### Calculated estimated Vickers hardness, transverse speed of sound and effective electron mass of crystals that contain antimony

Using GPAW with PBEsol, we calculated the estimated Vickers hardness, transverse speed of sound and effective electron mass of 11 crystals that contain antimony. The results are tabulated here.

| crystal | structure | estimated Vickers hardness (GPa) | transverse speed of sound (km/s) | electron mass (mₑ) |
|---|---|---|---|---|
| Al2SbAs | Pmn2_1 | 5.1 | 2.89 | 0.343 |
| Al4Sb2AsP | I-4 | 5.3 | 3.04 | 0.310 |
| B3SbAsP | P3m1 | 17.5 | 4.79 | 0.303 |
| B4SbAsP2 | Pmm2 | 19.2 | 5.23 | 0.298 |
| Al4SbAs3 | Pmm2 | 5.5 | 3.06 | 0.202 |
| Al4Sb2AsP | I-42m | 5.2 | 3.02 | 0.170 |
| Al8SbAs7 | Pm | 5.5 | 3.10 | 0.149 |
| Al2InSbAs2 | I-4m2 | 4.7 | 2.62 | 0.071 |
| Al3InSb2As2 | Amm2 | 4.6 | 2.60 | 0.071 |
| AlGa3Sb4 | P-43m | 4.6 | 2.43 | 0.024 |
| AlGa2Sb3 | P3m1 | 4.6 | 2.44 | 0.023 |

A mean estimated Vickers hardness of 11.8 GPa is found for the 4 crystals that contain phosphorus. The remaining crystals average 4.9 GPa. In general, estimated Vickers hardness and transverse speed of sound rise together in this set.